### Crystals of space group Cm: volume per atom and density

In this example, 8 crystals of space group Cm are compared. Their volume per atom and density were calculated with SevenNet-l3i5+D3(BJ), using SevenNet 0.13.0. Unlike the other values, the mean atomic mass is not a calculated result. It is taken from the formula.

```json
[
  {"crystal": "Zn7HgSe2S6", "mean atomic mass (u)": 63.0, "volume per atom (Å³)": 21.070, "density (g/cm³)": 4.97},
  {"crystal": "In4TeSeS2", "mean atomic mass (u)": 91.2, "volume per atom (Å³)": 29.822, "density (g/cm³)": 5.08},
  {"crystal": "Mg3Hg2Te3S2", "mean atomic mass (u)": 92.1, "volume per atom (Å³)": 29.754, "density (g/cm³)": 5.14},
  {"crystal": "AlGa2InSb4", "mean atomic mass (u)": 96.0, "volume per atom (Å³)": 29.914, "density (g/cm³)": 5.33},
  {"crystal": "Ga4SbAs3", "mean atomic mass (u)": 78.2, "volume per atom (Å³)": 24.236, "density (g/cm³)": 5.36},
  {"crystal": "MgCd2HgTe4", "mean atomic mass (u)": 120.0, "volume per atom (Å³)": 34.502, "density (g/cm³)": 5.78},
  {"crystal": "In6Te5S", "mean atomic mass (u)": 113.2, "volume per atom (Å³)": 30.013, "density (g/cm³)": 6.27},
  {"crystal": "BiSb3Te4SeS", "mean atomic mass (u)": 119.6, "volume per atom (Å³)": 29.546, "density (g/cm³)": 6.72}
]
```

As a rule, crystals with a higher density are seen to have a higher mean atomic mass as well, although there are exceptions. Not all crystals follow the trend, as Ga4SbAs3 and Mg3Hg2Te3S2 show. The density is higher for Ga4SbAs3 (5.36 g/cm³ versus 5.14 g/cm³), but the mean atomic mass of Ga4SbAs3, 78.2 u, is lower than that of Mg3Hg2Te3S2, 92.1 u. Heavier atoms are found in Mg3Hg2Te3S2 than in Ga4SbAs3, and still Mg3Hg2Te3S2 has the lower density. The larger volume per atom accounts for this: 29.754 Å³ in Mg3Hg2Te3S2, against 24.236 Å³ in Ga4SbAs3. The highest density in the table is found for BiSb3Te4SeS (6.72 g/cm³), and the lowest density for Zn7HgSe2S6 (4.97 g/cm³). For the 5 crystals that contain tellurium, the density averages 5.80 g/cm³. The remaining crystals average 5.22 g/cm³.

Calculations of this kind do not show whether all of these crystals can be made. Some of them exist only on paper.